## Calculated density, mean nearest-neighbour distance and density of states near the Fermi level of crystals that contain nitrogen

We calculate the density, mean nearest-neighbour distance and density of states near the Fermi level of 17 crystals that contain nitrogen with PBE in Quantum ESPRESSO, and the following table reports the results. Whether every crystal considered here can be made lies beyond what such calculations show. A few exist only on paper.

| crystal | structure | density (g/cm³) | mean nearest-neighbour distance (Å) | DOS within 0.2 eV of the Fermi level (states/eV per atom) |
|---|---|---|---|---|
| Zr2HfN3 | Immm | 9.3 | 2.27 | 0.328 |
| Ti2NCl | P-6m2 | 4.8 | 2.27 | 0.506 |
| ZrHf2Nb2N5 | R3m | 10.2 | 2.24 | 0.368 |
| HfNb3N4 | Imm2 | 9.7 | 2.21 | 0.350 |
| Mg2Mn2N | P4/mmm | 4.0 | 2.20 | 0.597 |
| Zr2TiNbN4 | C2/m | 7.1 | 2.20 | 0.392 |
| TiTaN2 | P-6m2 | 10.2 | 2.19 | 0.670 |
| TiNb2CN2 | P-3m1 | 7.2 | 2.17 | 0.439 |
| ZrTi2N3 | P-3m1 | 6.1 | 2.17 | 0.374 |
| ScTi3N4 | Pm-3m | 5.1 | 2.15 | 0.388 |
| TaNb2V2N5 | R3m | 9.0 | 2.14 | 0.643 |
| VWN2 | P-3m1 | 11.5 | 2.11 | 0.506 |
| TiMoN | I4_1md | 7.2 | 2.06 | 0.870 |
| YBe2BrN2 | P-6m2 | 4.7 | 2.05 | 0.343 |
| TcN | Pm-3m | 8.5 | 2.02 | 0.663 |
| Al4AsN3 | Amm2 | 3.5 | 1.99 | 0.097 |
| Sc2CuSiN4 | P-6m2 | 4.2 | 1.96 | 0.491 |

Knowing the density of states near the Fermi level of a crystal in this table tells little about its density. Consider ZrHf2Nb2N5 and ZrTi2N3. Their density of states near the Fermi level nearly coincides at 0.368 states/eV per atom and 0.374 states/eV per atom, while the density takes the distinct values 10.2 g/cm³ and 6.1 g/cm³. The density of states near the Fermi level spans a range from 0.097 states/eV per atom for Al4AsN3 to 0.870 states/eV per atom for TiMoN.